Density, volume per atom and band gap in a set of crystals of space group C2

We calculated the density, volume per atom and band gap of 7 crystals of space group C2 with PBEsol, using the unnamed code. The table shows the results. The mean atomic mass is taken from the formula, so it is not an output of the calculations.

```
crystal     density (g/cm³)  volume per atom (Å³)  band gap (eV)  mean atomic mass (u)
Mg3Si2GeP6            2.550                 21.03           0.46                 32.30
Si3Ge                 3.542                 18.39           0.89                 39.22
GeSnO4                3.797                 18.61           2.48                 42.56
Zn5Se2S3              4.728                 20.40           1.70                 58.10
Nb4AsP3               7.021                 15.95           0.00                 67.43
TiMoN2                7.446                  9.58           0.00                 42.96
Cu4AuSn              11.287                 13.97           0.00                 94.98
```

Crystals with a larger volume per atom mostly have a lower density. The tendency does not hold for Zn5Se2S3 and Si3Ge. Although the volume per atom of Zn5Se2S3 is larger (20.40 Å³ against 18.39 Å³), its density is higher (4.728 g/cm³ against 3.542 g/cm³). Zn5Se2S3 has the larger volume per atom, yet it is the denser of the two. This is because its atoms are heavier on average, 58.10 u against 39.22 u for Si3Ge. Among these crystals, the volume per atom is largest for Mg3Si2GeP6 (21.03 Å³) and smallest for TiMoN2 (9.58 Å³). On average, the volume per atom is 19.34 Å³ for the 3 crystals that contain germanium and 14.97 Å³ for the rest.